**Table of volume per atom and density for elemental crystals**

For this exercise we computed the volume per atom and density of 15 elemental crystals with PBE+D4, using VASP, and collected the results in the following table.

```
crystal  structure  volume per atom (Å³)  density (g/cm³)
C           P4/mmm                  13.7              1.5
Mg          I4/mmm                  22.3              1.8
Si            Cccm                  20.3              2.3
B            Pm-3m                   6.6              2.7
P             Cmce                  17.8              2.9
Te          P4/nmm                  34.8              6.1
Sb            Cmmm                  28.6              7.1
In          I4/mmm                  26.0              7.3
Sb             fcc                  26.0              7.8
Cu            Cmcm                  12.0              8.8
Cu          I4/mmm                  11.5              9.2
Ag             bcc                  17.1             10.5
Hf             bcc                  21.9             13.5
W              bcc                  15.8             19.3
Ir            C2/m                  14.2             22.4
```

If you compare the volume per atom with the density, you will not find a consistent pattern in this table. Density is the mean atomic mass divided by the volume per atom. With the mass in u and the volume in Å³, multiplying the quotient by 1.6605 gives the density in g/cm³. Of all the crystals here, Ir has the highest density (22.4 g/cm³), while C has the lowest (1.5 g/cm³).